Crystals of space group R-3m that contain nitrogen: elastic constant C44, formation energy and minimum optical phonon frequency

The table lists elastic constant C44, formation energy and minimum optical phonon frequency for 12 crystals of space group R-3m that contain nitrogen, calculated with PET-OMAD-S in UPET.

| crystal | C44 (GPa) | formation energy (eV/atom) | min. optical phonon at Γ (cm⁻¹) |
|---|---|---|---|
| YHfN2 | 171 | −1.99 | 141 |
| YInN2 | 72 | −0.88 | 120 |
| ZrVN2 | 182 | −1.49 | 85 |
| Sc4InN5 | 110 | −1.63 | 100 |
| YSc2InN4 | 101 | −1.44 | 101 |
| Zr5CN4 | 172 | −1.79 | 105 |
| ZrTi4N5 | 192 | −1.94 | 125 |
| Sr2BIN2 | 4 | −1.38 | 43 |
| Hf2W3N5 | 174 | −0.73 | −82 |
| Zr2Nb3N5 | 189 | −1.49 | 104 |
| NbAuN2 | 22 | −0.45 | 13 |
| Hf3NbN4 | 203 | −1.75 | 94 |

Crystals with a higher formation energy tend to have a lower minimum optical phonon frequency. YInN2 and Hf3NbN4 do not follow this tendency. YInN2 has the higher formation energy (−0.88 eV/atom against −1.75 eV/atom), but its minimum optical phonon frequency is higher (120 cm⁻¹ against 94 cm⁻¹). YHfN2 has the highest minimum optical phonon frequency, at 141 cm⁻¹. Hf2W3N5 has the lowest, at −82 cm⁻¹. In the phonon table, negative frequencies stand for imaginary ones. An imaginary frequency means that the structure is not stable in this form.